**Young's modulus, bulk modulus, formation energy and minimum direct gap for a set of crystals of three elements**

We calculated the Young's modulus, bulk modulus, formation energy and minimum direct gap for 18 crystals of three elements and collected the results in the table below. The method was PBE, and the program was the unnamed code.

| crystal | Young's modulus (GPa) | bulk modulus (GPa) | formation energy (eV/atom) | minimum direct gap (eV) |
|---|---|---|---|---|
| SnSiO4 (Cmmm) | 309.97 | 222.12 | -1.9662 | 1.83 |
| Si5GeN8 (Pm) | 285.78 | 223.04 | -0.8726 | 4.05 |
| W2TeO9 (Cmmm) | 270.68 | 164.63 | -1.6571 | 1.42 |
| Ga2MoO6 (P4_2/mnm) | 230.74 | 186.63 | -1.7803 | 0.62 |
| Si14GeSn (P-42m) | 138.73 | 81.85 | 0.0433 | 0.33 |
| Li2SiO3 (Cmc2_1) | 125.05 | 73.74 | -2.5357 | 5.46 |
| LiZnP (half-Heusler) | 121.05 | 63.89 | -0.5714 | 1.51 |
| Hf3Si3N8 (P-6) | 120.84 | 159.40 | -1.0956 | 2.31 |
| Si4Ge5Sn (I-4m2) | 117.43 | 66.69 | 0.0565 | 0.28 |
| AsPO4 (Cmcm) | 114.09 | 78.20 | -1.5771 | 1.52 |
| Al2AsP (C2) | 108.81 | 74.70 | -0.5577 | 1.51 |
| Y2GaN3 (P3m1) | 94.20 | 114.96 | -1.0240 | 0.93 |
| ScB3O6 (C2) | 65.43 | 85.26 | -2.6861 | 4.49 |
| MgGeAs2 (Pna2_1) | 64.17 | 51.70 | -0.2670 | 0.64 |
| Mg5ZnSe6 (R3) | 45.32 | 46.48 | -1.1615 | 2.27 |
| Na3BiO4 (I-42m) | 38.17 | 39.80 | -1.2794 | 1.57 |
| Cd2TeSe (P-4m2) | 37.57 | 39.45 | -0.5318 | 0.40 |
| Ag3IBr2 (P-3m1) | 24.98 | 37.07 | -0.3436 | 0.79 |

Of all the crystals, SnSiO4 had the highest Young's modulus (309.97 GPa), while Ag3IBr2 had the lowest (24.98 GPa). When we sorted the crystals by bulk modulus, the Young's modulus mostly rose along with it: where the bulk modulus was higher, the Young's modulus was usually higher too.

Not all crystals followed this. Compared with LiZnP, ScB3O6 had a higher bulk modulus, 85.26 GPa against 63.89 GPa, and still a lower Young's modulus, 65.43 GPa against 121.05 GPa. It was also useful to average by group. For the 6 crystals that contain silicon, the mean Young's modulus came to 182.97 GPa, compared with 101.27 GPa for the remaining crystals.